# Calculated density of states near the Fermi level and mean nearest-neighbour distance of crystals of the Cu3Au type that contain rhodium

All entries in the table below, the density of states near the Fermi level and mean nearest-neighbour distance of 7 crystals of the Cu3Au type that contain rhodium, are results of calculations with PBE performed in CP2K.

| crystal | DOS within 0.2 eV of the Fermi level (states/eV per atom) | mean nearest-neighbour distance (Å) |
|---|---|---|
| Al3Rh | 0.32 | 2.74 |
| TaRh3 | 0.56 | 2.75 |
| Ga3Rh | 0.59 | 2.80 |
| HfRh3 | 0.89 | 2.79 |
| RhRu3 | 1.01 | 2.71 |
| Ta3Rh | 1.15 | 2.90 |
| Rh3Ge | 1.26 | 2.73 |

Of the crystals in the table, Ta3Rh has the largest mean nearest-neighbour distance, at 2.90 Å, and RhRu3 the smallest, at 2.71 Å. No clear connection between the density of states near the Fermi level and the mean nearest-neighbour distance emerges from these data.